# Minimum direct gap and effective electron mass of crystals of space group R3m

For 11 crystals of space group R3m, the table gives minimum direct gap and effective electron mass. The values come from TASK calculations that I run in VASP. The geometries are those relaxed with r2SCAN, a separate step with another method. The column with the mean atomic mass needs no calculation beyond the formula.

```
crystal	mean atomic mass (u)	minimum direct gap (eV)	electron mass (mₑ)
B4AsP3	26	3.1	0.291
Al4AsP3	34	3.2	0.315
Al7As3P4	38	3.1	0.329
Sc2In2BN5	40	2.2	0.383
Sc2GaIn2N5	46	2.3	0.438
CuSiAsS	50	1.1	0.268
Ga7As3P4	60	1.9	0.219
IrHS2	64	2.2	0.599
AlCdSbS	73	1.4	0.221
CuSiBiS	83	1.2	0.209
AlHgSbS	95	0.5	0.125
```

IrHS2 has the largest effective electron mass in the table, 0.599 mₑ, and AlHgSbS the smallest, 0.125 mₑ. On the whole, the minimum direct gap rises with the effective electron mass: where the effective electron mass is larger, the minimum direct gap tends to be larger too. IrHS2 and Al4AsP3 go against this: IrHS2 has the larger effective electron mass (0.599 mₑ against 0.315 mₑ), yet its minimum direct gap is smaller, 2.2 eV against 3.2 eV.

The calculations do not tell us whether every one of these crystals can be made, and some are known only on paper.